Longitudinal speed of sound and transverse speed of sound, crystals of space group P4/mmm

Calculated longitudinal speed of sound and transverse speed of sound for 17 crystals of space group P4/mmm. Method MACE-MPA-0, program MACE 0.3.16.

```
crystal      longitudinal speed of sound (km/s)  transverse speed of sound (km/s)
Mn2TeSe                                     3.8                             2.152
PtIrW6                                      4.4                             1.843
Al2Os6C                                     4.8                             2.064
TaNbW2                                      5.1                             2.421
MnCd3O4                                     5.2                             2.535
Ta2Al5Ru                                    5.6                             2.722
TiAlCu2                                     5.8                             3.014
Ba4Hf5PbO15                                 5.8                             3.326
Ba2TiTaO6                                   6.0                             3.468
HfWO4                                       6.1                             2.990
Ba2NbRuO6                                   6.1                             3.254
Co2RhRu                                     6.1                             3.421
ZrVAl6                                      6.8                             3.792
Al2CoRh                                     6.9                             3.895
CsNaNb2O6                                   7.4                             4.218
NaNb2FeO6                                   7.8                             4.084
TiTaC2                                      8.0                             4.781
```

TiTaC2 has the highest longitudinal speed of sound in the table, 8.0 km/s. Mn2TeSe has the lowest, 3.8 km/s. Crystals with a higher longitudinal speed of sound mostly have a higher transverse speed of sound as well. HfWO4 vs Ba4Hf5PbO15: the longitudinal speed of sound of HfWO4 is higher (6.1 km/s vs 5.8 km/s), its transverse speed of sound lower (2.990 km/s vs 3.326 km/s). Contrary to the trend.